**Effective electron mass and effective hole mass across crystals that contain oxygen**

The table lists the effective electron mass and effective hole mass of 9 crystals that contain oxygen, calculated with MS2 in VASP. We take the crystal structures from an earlier relaxation with PBEsol. The mean atomic mass does not come from the calculations. It follows from the formula.

```
crystal             electron mass (mₑ)  hole mass (mₑ)  mean atomic mass (u)
NaTlO2 (R-3m)                     0.23             1.1                  64.8
SiGe2SnO8 (Immm)                  0.25             1.4                  35.0
HfTiPb2O6 (P4/mmm)                0.26             0.4                  73.7
ScAlIn2O6 (R3)                    0.30             1.5                  39.8
LuYSi2O7 (C2)                     0.49             2.5                  39.3
SiGe2SnO8 (P1)                    0.50             3.4                  35.0
ZnCO3 (R-3c)                      0.67             1.7                  25.1
TiSiSn2O8 (P3m1)                  0.78             3.2                  36.8
MgCO3 (R-3c)                      1.20             3.2                  16.9
```

In most pairs of crystals, the one with the larger effective electron mass also has the larger effective hole mass. TiSiSn2O8 and SiGe2SnO8 (P1) go against this tendency: TiSiSn2O8 has the larger effective electron mass (0.78 mₑ against 0.50 mₑ), yet its effective hole mass is smaller (3.2 mₑ against 3.4 mₑ). SiGe2SnO8 (P1) has the largest effective hole mass in the table, 3.4 mₑ, and HfTiPb2O6 the smallest, 0.4 mₑ. The calculations do not establish that all of these crystals can be made. Some of them are purely theoretical.